PBEsol calculations in GPAW 26.7.0 give the volume per atom, shear modulus, density of states near the Fermi level and Poisson's ratio of the 16 crystals that contain vanadium listed here.

```json
[
  {"crystal": "VMo2SiC4", "structure": "P3m1", "volume per atom (Å³)": 11.66, "shear modulus (GPa)": 61.0, "DOS within 0.2 eV of the Fermi level (states/eV per atom)": 0.411, "Poisson's ratio": 0.3677},
  {"crystal": "TiVC2", "structure": "P-4m2", "volume per atom (Å³)": 11.97, "shear modulus (GPa)": 61.5, "DOS within 0.2 eV of the Fermi level (states/eV per atom)": 0.494, "Poisson's ratio": 0.3582},
  {"crystal": "VFe", "structure": "CsCl type", "volume per atom (Å³)": 11.57, "shear modulus (GPa)": 63.9, "DOS within 0.2 eV of the Fermi level (states/eV per atom)": 1.323, "Poisson's ratio": 0.3730},
  {"crystal": "VNiSi", "structure": "half-Heusler", "volume per atom (Å³)": 13.35, "shear modulus (GPa)": 80.1, "DOS within 0.2 eV of the Fermi level (states/eV per atom)": 1.327, "Poisson's ratio": 0.3099},
  {"crystal": "VRu", "structure": "CsCl type", "volume per atom (Å³)": 13.16, "shear modulus (GPa)": 82.9, "DOS within 0.2 eV of the Fermi level (states/eV per atom)": 1.561, "Poisson's ratio": 0.3623},
  {"crystal": "VPd3", "structure": "Cu3Au type", "volume per atom (Å³)": 14.19, "shear modulus (GPa)": 98.0, "DOS within 0.2 eV of the Fermi level (states/eV per atom)": 1.147, "Poisson's ratio": 0.2998},
  {"crystal": "V2GeC", "structure": "R3m", "volume per atom (Å³)": 11.56, "shear modulus (GPa)": 114.8, "DOS within 0.2 eV of the Fermi level (states/eV per atom)": 0.668, "Poisson's ratio": 0.2611},
  {"crystal": "TiVIrMo", "structure": "F-43m", "volume per atom (Å³)": 14.18, "shear modulus (GPa)": 122.3, "DOS within 0.2 eV of the Fermi level (states/eV per atom)": 0.391, "Poisson's ratio": 0.2911},
  {"crystal": "ZrVN2", "structure": "R-3m", "volume per atom (Å³)": 10.12, "shear modulus (GPa)": 167.6, "DOS within 0.2 eV of the Fermi level (states/eV per atom)": 0.482, "Poisson's ratio": 0.2570},
  {"crystal": "Zr3VC4", "structure": "Pm-3m", "volume per atom (Å³)": 11.79, "shear modulus (GPa)": 174.4, "DOS within 0.2 eV of the Fermi level (states/eV per atom)": 0.339, "Poisson's ratio": 0.2123},
  {"crystal": "Zr3VC4", "structure": "Cmmm", "volume per atom (Å³)": 11.69, "shear modulus (GPa)": 177.7, "DOS within 0.2 eV of the Fermi level (states/eV per atom)": 0.354, "Poisson's ratio": 0.2115},
  {"crystal": "ZrVC2", "structure": "P4/mmm", "volume per atom (Å³)": 10.83, "shear modulus (GPa)": 182.5, "DOS within 0.2 eV of the Fermi level (states/eV per atom)": 0.470, "Poisson's ratio": 0.2138},
  {"crystal": "Hf3VC4", "structure": "Pm-3m", "volume per atom (Å³)": 11.54, "shear modulus (GPa)": 188.7, "DOS within 0.2 eV of the Fermi level (states/eV per atom)": 0.329, "Poisson's ratio": 0.2075},
  {"crystal": "Ti3VC4", "structure": "Pm-3m", "volume per atom (Å³)": 9.62, "shear modulus (GPa)": 200.3, "DOS within 0.2 eV of the Fermi level (states/eV per atom)": 0.302, "Poisson's ratio": 0.2136},
  {"crystal": "Ti3VC4", "structure": "I4/mmm", "volume per atom (Å³)": 9.62, "shear modulus (GPa)": 202.4, "DOS within 0.2 eV of the Fermi level (states/eV per atom)": 0.318, "Poisson's ratio": 0.2116},
  {"crystal": "Nb3VC4", "structure": "Pm-3m", "volume per atom (Å³)": 10.53, "shear modulus (GPa)": 222.8, "DOS within 0.2 eV of the Fermi level (states/eV per atom)": 0.446, "Poisson's ratio": 0.2160}
]
```

The shear modulus mostly falls as the Poisson's ratio rises: a higher Poisson's ratio tends to mean a lower shear modulus. Exceptions exist. For Nb3VC4, the Poisson's ratio is 0.2160 and the shear modulus 222.8 GPa, for Zr3VC4 (Cmmm) they are 0.2115 and 177.7 GPa, so the Poisson's ratio of Nb3VC4 is higher while its shear modulus is higher. The series Ti3VC4 (Pm-3m) 200.3 GPa, Zr3VC4 (Pm-3m) 174.4 GPa, Hf3VC4 188.7 GPa replaces one element by the next in its group, yet the shear modulus follows no single direction.